Table 1 lists the elastic constant C33, elastic constant C12, elastic constant C13 and mean nearest-neighbour distance of 8 crystals of space group P6/mmm, calculated at the PET-OMat-S level with UPET.

\begin{tabular}{lrrrr}
\hline
crystal & C33 (GPa) & C12 (GPa) & C13 (GPa) & mean nearest-neighbour distance (Å) \\
\hline
LiAu2 & 189.0 & 113 & 28 & 2.745 \\
CaHfPd10 & 242.8 & 108 & 82 & 2.710 \\
Ti & 259.4 & 86 & 29 & 2.706 \\
LaFe5 & 167.4 & 57 & 70 & 2.573 \\
CaMnCo10 & 265.4 & 93 & 93 & 2.465 \\
TaFe6Si6 & 345.6 & 169 & 102 & 2.395 \\
ThV2H2 & 259.7 & 82 & 53 & 2.045 \\
YC2 & 297.8 & 270 & 147 & 2.021 \\
\hline
\end{tabular}

Of all entries, TaFe6Si6 has the highest elastic constant C33 (345.6 GPa) and LaFe5 the lowest (167.4 GPa). There is a clear tendency for the mean nearest-neighbour distance to be smaller in crystals whose elastic constant C33 is higher.

For CaHfPd10 and LaFe5, the trend does not hold: the elastic constant C33 is 242.8 GPa for CaHfPd10 and 167.4 GPa for LaFe5, whereas the mean nearest-neighbour distance is 2.710 Å and 2.573 Å, respectively, so the mean nearest-neighbour distance of CaHfPd10 is larger. The elastic constant C33 hardly distinguishes Ti (259.4 GPa) from ThV2H2 (259.7 GPa), but the mean nearest-neighbour distance does, at 2.706 Å and 2.045 Å.